Change in volume per atom, distance to the site's neighbours, density of states near the Fermi level and substitution energy computed for mercury-doped crystals

We used VASP 6.6.1 with PBEsol to calculate the change in volume per atom, distance to the site's neighbours, density of states near the Fermi level and substitution energy of 16 mercury-doped crystals, and the table summarizes what came out.

```
crystal	crystal structure	defect	change in volume (%)	mean distance to neighbours (Å)	DOS within 0.4 eV of the Fermi level (states/eV per atom)	substitution energy (eV)
Al3Ru2	I4/mmm	Hg-doped, cell of 25 atoms	2.13	2.842	0.32	2.748
AlAgTe2	P3m1	Hg-doped, cell of 36 atoms	1.08	2.851	0.22	0.185
BeAuSb	P6_3mc	Hg-doped, cell of 24 atoms	1.09	2.757	0.22	1.023
Al3Ga	Cmmm	Hg-doped, cell of 32 atoms	1.43	2.912	0.40	0.390
Al5Rh4Ir	P4/m	Hg-doped, cell of 30 atoms	1.91	2.682	0.25	2.784
GaInTe2	R-3m	Hg-doped, cell of 28 atoms	0.70	3.027	0.39	0.132
AlMo3	Pm-3n	Hg-doped, cell of 32 atoms	1.10	2.810	0.45	2.303
Cu3AsSe4	I-42m	Hg-doped, cell of 32 atoms	2.70	2.624	0.39	0.399
BaMg2Tl	Heusler	Hg-doped, cell of 32 atoms	-0.79	3.199	0.41	-0.218
NaZrAl4	Pm	Hg-doped, cell of 24 atoms	0.98	3.051	0.48	0.012
SrAg4BiSb	R3m	Hg-doped, cell of 28 atoms	0.64	3.157	0.22	0.470
AlGaAsN	R3m	Hg-doped, cell of 28 atoms	2.28	2.509	0.14	0.960
AuPt	WC type	Hg-doped, cell of 36 atoms	0.37	2.844	0.56	-0.134
GaCuSn2O6	R3	Hg-doped, cell of 40 atoms	1.99	2.379	0.55	3.455
Mg2Al5	I4/mmm	Hg-doped, cell of 35 atoms	0.05	2.971	0.38	-0.059
GaCuS2	R-3m	Hg-doped, cell of 28 atoms	2.01	2.691	0.38	1.497
```

As a rule, though not in every case, the crystals with a higher substitution energy are also those with a larger change in volume per atom. A counterexample is Hg-doped Al5Rh4Ir, whose substitution energy (2.784 eV) is higher than that of Hg-doped Cu3AsSe4 (0.399 eV) but whose change in volume per atom (1.91 %) is smaller than the value for Hg-doped Cu3AsSe4 (2.70 %). Hg-doped AlMo3 and Hg-doped AlGaAsN also go against the tendency: Hg-doped AlMo3 has the higher substitution energy (2.303 eV against 0.960 eV), yet its change in volume per atom is smaller than that of Hg-doped AlGaAsN (1.10 % against 2.28 %). Defect energies are given for neutral defects, with the pure elements as the source and sink of atoms.